The table lists the lattice parameter c, volume per atom, density and band gap of 14 crystals of space group P-42m that contain nitrogen. All values come from calculations with LDA in CP2K 2026.2.

```
crystal     c (Å)  volume per atom (Å³)  density (g/cm³)  band gap (eV)
AlGaB2N4   4.1494                  8.03            4.505          3.368
Al2InBN4   4.2390                 10.01            4.888          2.291
ScAl2GaN4  4.5303                 11.33            4.117          3.092
Al2GaAsN4  4.5616                 11.59            4.561          0.000
Al2GaInN4  4.5159                 11.59            5.276          2.092
YAl2GaN4   4.6474                 12.10            4.607          2.001
ScAl2InN4  4.7174                 12.20            4.591          2.509
Al2InAsN4  4.7591                 12.46            4.993          0.000
ScGa2InN4  4.7770                 12.81            5.758          1.857
AlGaIn2N4  4.7224                 12.82            6.191          0.907
YAl2InN4   4.8379                 12.98            5.015          1.470
Ga2InSbN4  4.9341                 13.88            6.461          0.000
In4AsPN2   5.4487                 20.21            6.092          0.000
In4AsP2N   5.6584                 22.77            5.563          0.000
```

At 5.6584 Å, the lattice parameter c of In4AsP2N is the largest in the table. The smallest lattice parameter c belongs to AlGaB2N4, with 4.1494 Å. In most pairs of crystals, the one with the larger volume per atom also has the larger lattice parameter c. Compared with ScAl2GaN4, Al2GaInN4 has a larger volume per atom (11.59 Å³ against 11.33 Å³) and still a lattice parameter c that is smaller (4.5159 Å against 4.5303 Å). The 10 crystals that contain aluminium have a mean lattice parameter c of 4.5680 Å, the others a mean of 5.2046 Å.